Calculated net spin moment per atom and band gap on the k-point mesh for crystals that contain cadmium

For 13 crystals that contain cadmium I calculated the net spin moment per atom and band gap on the k-point mesh with r2SCAN, using VASP 6.6.1. The results are in the table below. Structure relaxation was done earlier with PBE+U, and I kept those structures here. A gap below 0.1 eV counts as zero. The mean atomic mass needs no calculation and follows directly from each formula.

```json
[
  {"crystal": "VCd3RhO6 (P-1)", "net moment per atom (μB)": 0.18, "mean atomic mass (u)": 53, "gap on the k-point mesh (eV)": 0.0},
  {"crystal": "Cs4CdNi3F12 (R-3m)", "net moment per atom (μB)": 0.30, "mean atomic mass (u)": 52, "gap on the k-point mesh (eV)": 2.9},
  {"crystal": "CdNi3Sn4O12 (Im-3)", "net moment per atom (μB)": 0.30, "mean atomic mass (u)": 48, "gap on the k-point mesh (eV)": 0.7},
  {"crystal": "CsCdNiF6 (Imma)", "net moment per atom (μB)": 0.00, "mean atomic mass (u)": 46, "gap on the k-point mesh (eV)": 0.8},
  {"crystal": "MnCrCd2O5 (Ima2)", "net moment per atom (μB)": 0.78, "mean atomic mass (u)": 46, "gap on the k-point mesh (eV)": 0.0},
  {"crystal": "V3CdPbO9 (Cc)", "net moment per atom (μB)": 0.07, "mean atomic mass (u)": 44, "gap on the k-point mesh (eV)": 0.6},
  {"crystal": "CrCdAgF6 (P-31c)", "net moment per atom (μB)": 0.33, "mean atomic mass (u)": 43, "gap on the k-point mesh (eV)": 2.2},
  {"crystal": "Cr4Cd3O6F6 (I-43m)", "net moment per atom (μB)": 0.63, "mean atomic mass (u)": 40, "gap on the k-point mesh (eV)": 1.7},
  {"crystal": "Cr4Cd2O9F2 (C2/m)", "net moment per atom (μB)": 0.47, "mean atomic mass (u)": 36, "gap on the k-point mesh (eV)": 0.0},
  {"crystal": "NaVCdO4 (Cmcm)", "net moment per atom (μB)": 0.00, "mean atomic mass (u)": 36, "gap on the k-point mesh (eV)": 3.3},
  {"crystal": "MnCdSi2O6 (C2/c)", "net moment per atom (μB)": 0.50, "mean atomic mass (u)": 32, "gap on the k-point mesh (eV)": 2.0},
  {"crystal": "V3CrCdO10 (C2/m)", "net moment per atom (μB)": 0.20, "mean atomic mass (u)": 32, "gap on the k-point mesh (eV)": 0.8},
  {"crystal": "V2CdP4O14 (P-1)", "net moment per atom (μB)": 0.19, "mean atomic mass (u)": 27, "gap on the k-point mesh (eV)": 0.8}
]
```

I see no clear relation between net spin moment per atom and band gap on the k-point mesh in this table. For the crystals that contain chromium, 5 in all, the net spin moment per atom averages 0.48 μB. For the remaining ones it averages 0.19 μB.